# Crystals of space group Fm-3m: calculated volume per atom and density

Using VASP with PBE, I obtained volume per atom and density for 15 crystals of space group Fm-3m. These are listed in the table. The mean atomic mass is not a result of the calculations. It follows directly from the formula.

```
crystal  mean atomic mass (u)  volume per atom (Å³)  density (g/cm³)
Sc3W                    79.68                 20.51              6.5
Li3Hg                   55.35                 17.41              5.3
P                       30.97                 20.17              2.5
NaB12                   11.75                  8.04              2.4
ZrC3                    31.81                 10.22              5.2
Li7Sb                   21.29                 18.86              1.9
K3Pd                    55.93                 38.78              2.4
Sn3Se                  108.78                 25.93              7.0
B7C                     10.96                  5.91              3.1
Li                       6.94                 24.00              0.5
Sr6Ir                  102.56                 42.15              4.0
WI6                    135.03                 55.30              4.1
In3Sb                  116.55                 28.19              6.9
MoSi3                   45.05                 14.43              5.2
PtS3                    72.81                 15.19              8.0
```

I find the largest volume per atom for WI6 (55.30 Å³) and the smallest for B7C (5.91 Å³). On the whole, a higher mean atomic mass goes with a larger volume per atom in this table. An exception is MoSi3: its mean atomic mass (45.05 u) is higher than that of Li (6.94 u), yet its volume per atom (14.43 Å³) is smaller than that of Li (24.00 Å³). I also find the tendency broken by PtS3 and P. The mean atomic mass of PtS3 is higher, 72.81 u compared with 30.97 u, but its volume per atom of 15.19 Å³ is smaller than the 20.17 Å³ of P. A pair with similar mean atomic mass but distinct volume per atom is Li3Hg (55.35 u, 17.41 Å³) and K3Pd (55.93 u, 38.78 Å³). As is usual for PBE, the volumes are expected to be slightly larger than measured and the densities slightly lower.